**Density and volume per atom of crystals that contain sulfur**

For 8 crystals that contain sulfur we calculated the density and volume per atom with PBE in VASP, and the results are gathered in the table below. While the other values are calculated, the mean atomic mass is read off from the composition given by the formula.

| crystal | density (g/cm³) | volume per atom (Å³) | mean atomic mass (u) |
|---|---|---|---|
| Ag3S2 (P-3m1) | 6.6 | 19.51 | 78 |
| ZrGa2S2 (I4/mmm) | 5.2 | 18.93 | 59 |
| BeCd2S3 (Imm2) | 4.2 | 21.61 | 55 |
| NdBi2S3 (P-3m1) | 6.8 | 26.92 | 110 |
| SbS (rock salt) | 5.2 | 24.49 | 77 |
| LaAgS2 (P4/nmm) | 5.4 | 23.74 | 78 |
| Bi2S3 (P2/m) | 6.4 | 26.87 | 103 |
| PbTeS4 (Cmmm) | 4.8 | 26.95 | 77 |

Looking at the density, the values span from 4.2 g/cm³ for BeCd2S3 to 6.8 g/cm³ for NdBi2S3. There is a general tendency for the density to be higher in crystals whose mean atomic mass is higher, with some exceptions.

One exception to this is PbTeS4, which has a higher mean atomic mass than ZrGa2S2 (77 u against 59 u), yet its density of 4.8 g/cm³ is lower than the 5.2 g/cm³ of ZrGa2S2. Density is the mean atomic mass divided by the volume per atom, so the lower density of PbTeS4 compared with ZrGa2S2, despite its heavier atoms, comes down to space: 26.95 Å³ per atom for PbTeS4 against 18.93 Å³ for ZrGa2S2. Ag3S2 and PbTeS4 have nearly the same mean atomic mass, 78 u and 77 u, yet their density differs clearly, at 6.6 g/cm³ and 4.8 g/cm³.

Because PBE usually gives slightly larger volumes than measured, the densities it yields are usually slightly too low.